Crystals that contain lead and their calculated mean nearest-neighbour distance and density

The table lists the mean nearest-neighbour distance and density of 10 crystals that contain lead, as calculated with LDA in SIESTA 5.4.2. No calculation is required for the mean atomic mass, which is determined by the formula.

\begin{tabular}{lrrrr}
\hline
crystal & structure & mean atomic mass (u) & mean nearest-neighbour distance (Å) & density (g/cm³) \\
\hline
K2ZnPbAs2 & P-6m2 & 83 & 2.946 & 4.761 \\
PbO & rock salt & 112 & 2.575 & 10.853 \\
SiPbSbAs & R3m & 108 & 2.509 & 5.610 \\
SiPbP2 & R3m & 74 & 2.345 & 4.858 \\
AlPbS2F & P4/mmm & 63 & 2.307 & 6.197 \\
Ge2Sn3Pb3C4 & P3m1 & 98 & 2.289 & 7.695 \\
SrNb2PbO6 & Fm-3m & 58 & 2.166 & 7.472 \\
SrHf2PbO6 & I-42m & 75 & 2.161 & 9.369 \\
Sr3Ti2PbO9 & P4/mmm & 47 & 2.107 & 6.224 \\
BaTi2PbO6 & P4mm & 54 & 2.082 & 7.364 \\
\hline
\end{tabular}

The mean atomic mass is mostly higher where the mean nearest-neighbour distance is larger. An exception is formed by K2ZnPbAs2 and SiPbSbAs: the mean nearest-neighbour distance of K2ZnPbAs2 (2.946 Å) is larger than that of SiPbSbAs (2.509 Å), yet its mean atomic mass (83 u) is lower than that of SiPbSbAs (108 u). A close match in the mean nearest-neighbour distance is found between AlPbS2F and Ge2Sn3Pb3C4 (2.307 Å and 2.289 Å). Their mean atomic masses, 63 u and 98 u, are clearly apart.